### Summary of formation energy and maximum atomic spin moment for crystals of four elements

Calculations with optB88-vdW in SIESTA 5.4.2 gave the formation energy and maximum atomic spin moment listed here for 9 crystals of four elements.

| crystal | formation energy (eV/atom) | max. spin moment of an atom (μB) |
|---|---|---|
| AlFePtRh (Pmmm) | -0.5636 | 3.0 |
| Sr2LaRuO6 (R-3) | -2.7611 | 1.9 |
| Ba2LaRuO6 (R-3) | -2.7879 | 1.9 |
| V2AgSbO6 (R3) | -1.9586 | 1.3 |
| Ni2P2Se3S3 (R3) | -0.2322 | 1.1 |
| TiTaN2O (Fmmm) | -1.6622 | 0.9 |
| ZrVTe2S2 (P-6m2) | -0.7954 | 0.8 |
| Ba2TaRuO6 (P4/mmm) | -2.8813 | 0.5 |
| Ni3Pt2RuSi6 (P4mm) | -0.3875 | 0.5 |

The maximum atomic spin moment and the formation energy did not appear to be related in any clear way here.